### Calculated volume per atom and minimum direct gap of crystals of four elements

Calculations with Quantum ESPRESSO at the PBEsol level furnish the volume per atom and minimum direct gap of the 10 crystals of four elements collected in the following table. The mean atomic mass depends only on the formula and is therefore not a calculated quantity.

```
crystal     structure  mean atomic mass (u)  volume per atom (Å³)  minimum direct gap (eV)
SrMgFeH6        F-43m                 19.31                  9.12                    1.396
ScAlSi2O7          C2                 21.83                 10.46                    4.730
Zn2AlInO5    P6_3/mmc                 39.17                 11.35                    1.594
CsLiTa2O6       Fm-3m                 59.77                 12.97                    2.096
KAl2TlF8         Cmmm                 37.45                 13.48                    5.851
Sr2YTaO6         I4/m                 54.11                 13.92                    3.940
Y2ScCu3O6        C2/m                 42.45                 14.16                    2.475
RbKBi2F8         P2/m                 57.88                 17.61                    4.632
K2Sr3La2O7       Immm                 52.20                 18.10                    2.242
Ba2Na2CS        P-6m2                 60.79                 24.57                    0.418
```

The mean atomic mass and the volume per atom broadly rise together: where the one is higher, the other is usually larger as well. Compare CsLiTa2O6 with Y2ScCu3O6: the mean atomic mass is higher for CsLiTa2O6 (59.77 u, against 42.45 u), whereas the volume per atom is smaller (12.97 Å³, against 14.16 Å³). If one separates the 3 crystals that contain aluminium from the others, the mean volume per atom is 11.76 Å³ in the first group and 15.78 Å³ in the second. A similar mean atomic mass does not guarantee a similar volume per atom: CsLiTa2O6 (59.77 u) and Ba2Na2CS (60.79 u) have volumes per atom of 12.97 Å³ and 24.57 Å³ respectively. Of the crystals in the table, Ba2Na2CS has the largest volume per atom, at 24.57 Å³, and SrMgFeH6 the smallest, at 9.12 Å³.